Here we turn to 10 films with (11-20) faces, whose band gap, ionisation energy and electron affinity were calculated with HSE06. All calculations were made in VASP 6.6.1, and the table below sets out the results. All crystal structures were first relaxed with a different method, namely r2SCAN, and then used in these calculations.

```
crystal           crystal structure              film  band gap (eV)  ionisation energy (eV)  electron affinity (eV)
B3AsP2(11-20)                  P3m1             9.8 Å          1.191                     5.9                    4.71
AlGa3InP5(11-20)                R3m             5.9 Å          1.192                     5.9                    4.70
NaSbO3(11-20)                   R-3            10.7 Å          3.817                     8.3                    4.44
ZnHgSe2(11-20)                 P3m1             8.3 Å          2.073                     6.2                    4.14
Al2PN(11-20)                   P3m1             6.9 Å          2.420                     5.8                    3.34
SnPb2Se3(11-20)               P-3m1             4.3 Å          1.871                     5.0                    3.15
Ge(11-20)                  P6_3/mmc  10.0 Å, H-capped          1.731                     4.8                    3.07
ScAl3N4(11-20)                 P3m1             6.4 Å          3.673                     5.8                    2.10
ScAlN2(11-20)                   R3m             6.6 Å          2.961                     4.9                    1.97
Li5NCl2(11-20)                 R-3m             7.2 Å          2.539                     4.1                    1.61
```

A larger electron affinity mostly goes together with a higher ionisation energy in this table, although some crystals depart from this. The tendency does not hold for B3AsP2(11-20) and NaSbO3(11-20). Here the crystal with the larger electron affinity, B3AsP2(11-20) (4.71 eV against 4.44 eV), has the lower ionisation energy: 5.9 eV against 8.3 eV. Among the 4 crystals that contain nitrogen, the mean electron affinity is 2.25 eV. The remaining crystals have a mean of 4.04 eV. Of all the crystals in the table, B3AsP2(11-20) has the largest electron affinity, 4.71 eV, and Li5NCl2(11-20) the smallest, 1.61 eV.